**Band gaps of crystals that contain selenium**

For this exercise I calculated the band gaps of 10 crystals that contain selenium with LDA+U, running VASP, and collected the results in the table below. All calculations start from structures relaxed with another method, PBEsol. I did not calculate the mean atomic mass. It comes directly from the chemical formula.

\begin{tabular}{lrrr}
\hline
crystal & structure & mean atomic mass (u) & band gap (eV) \\
\hline
VSe & Cmcm & 65.0 & 1.74 \\
LiInSe2 & I-42d & 69.9 & 1.51 \\
KInSe2 & I-42d & 78.0 & 1.21 \\
GaCuSe2 & I-42d & 72.8 & 0.57 \\
CrAgSeS & R3m & 67.7 & 0.33 \\
InAgSe2 & I-42d & 95.2 & 0.00 \\
Cu2HgSnSe4 & I-42m & 95.3 & 0.00 \\
CdCu2SnSe4 & I-42m & 84.3 & 0.00 \\
InCuSe2 & I-42d & 84.1 & 0.00 \\
Cu2ZnSnSe4 & I-42m & 78.4 & 0.00 \\
\hline
\end{tabular}

A similar mean atomic mass does not guarantee a similar band gap. For KInSe2 I get 78.0 u and 1.21 eV, for Cu2ZnSnSe4 78.4 u and 0.00 eV. A higher mean atomic mass tends to come with a smaller band gap here, although the pattern is not strict. There are exceptions, such as KInSe2 and CrAgSeS: KInSe2 has the higher mean atomic mass (78.0 u against 67.7 u), yet its band gap is larger (1.21 eV against 0.33 eV). Among the 5 crystals that contain copper, the band gap averages 0.11 eV. The remaining crystals average 0.96 eV.